Here we collect calculated values of the volume per atom and bulk modulus for 11 crystals that contain aluminium. Every value comes from PET-OMAD-S calculations run in UPET.

| crystal | volume per atom (Å³) | bulk modulus (GPa) |
|---|---|---|
| Al4GaSb4As (Cm) | 27.73 | 53.0 |
| Al2In4SbAs5 (Cm) | 27.32 | 54.8 |
| Mg4AlSb (R-3m) | 24.85 | 40.6 |
| AlGaIn3As3P2 (Cm) | 24.77 | 62.2 |
| AlGa2SbAs2 (Imm2) | 24.71 | 58.1 |
| Al2InP3 (P3m1) | 22.02 | 76.0 |
| Al3Ga2BAs6 (P3m1) | 21.30 | 73.6 |
| MgAl2Se2S2 (I4_1md) | 20.29 | 72.8 |
| Sc2Al3Ga (R-3m) | 17.43 | 82.7 |
| TiAlWC (P-6m2) | 13.17 | 169.2 |
| Al6CuRu5 (Cmmm) | 13.12 | 185.9 |

As a general trend, a crystal with a higher bulk modulus tends to have a smaller volume per atom. One case running against this is Al2InP3, whose bulk modulus (76.0 GPa) exceeds that of MgAl2Se2S2 (72.8 GPa) while its volume per atom (22.02 Å³) is larger than that of MgAl2Se2S2 (20.29 Å³). If we separate out the 4 crystals that contain antimony, their mean volume per atom comes to 26.15 Å³, compared with 18.87 Å³ for the rest. Of the crystals listed, Al4GaSb4As has the largest volume per atom (27.73 Å³) and Al6CuRu5 the smallest (13.12 Å³).